## Poisson's ratio and elastic constant C33 of crystals of three elements

For this exercise we take 14 crystals of three elements and tabulate their Poisson's ratio and elastic constant C33, values that were calculated with SevenNet-l3i5+D3(BJ) using SevenNet 0.13.0. The mean atomic mass in the table is not a result of the calculations but follows directly from the formula.

| crystal | mean atomic mass (u) | Poisson's ratio | C33 (GPa) |
|---|---|---|---|
| ZrSi4C5 (R3m) | 26 | 0.39 | 389.97 |
| HgCdSe2 (P6_3mc) | 118 | 0.39 | 72.49 |
| ScAuO2 (R-3m) | 68 | 0.39 | 332.78 |
| ZnHgSe2 (P6_3mc) | 106 | 0.37 | 99.20 |
| GaInSb2 (P3m1) | 107 | 0.35 | 64.86 |
| LuScO3 (R3m) | 54 | 0.33 | 204.94 |
| LiGaSe2 (I-42d) | 59 | 0.33 | 50.98 |
| Ga2InAs3 (P6_3mc) | 80 | 0.31 | 104.31 |
| In2AsP (P-4m2) | 84 | 0.30 | 90.74 |
| Ca2I3Br (P3m1) | 90 | 0.30 | 17.71 |
| AlAsO3 (R3m) | 30 | 0.30 | 185.36 |
| Ga2AsP (P-4m2) | 61 | 0.29 | 104.71 |
| AlNO4 (P3_221) | 17 | 0.29 | 173.17 |
| Sc4GaN5 (R-3m) | 32 | 0.27 | 404.09 |

The elastic constant C33 is highest for Sc4GaN5, at 404.09 GPa, and lowest for Ca2I3Br, at 17.71 GPa. Broadly speaking, the crystals with a higher elastic constant C33 are those with a lower mean atomic mass, though the link is a tendency rather than a rule.

One exception is ZnHgSe2 compared with LiGaSe2. Its elastic constant C33 of 99.20 GPa exceeds the 50.98 GPa of LiGaSe2, while its mean atomic mass of 106 u is higher than the 59 u of LiGaSe2. Averaging the elastic constant C33 over the 3 crystals that contain scandium gives 313.94 GPa, compared with 123.05 GPa for the rest.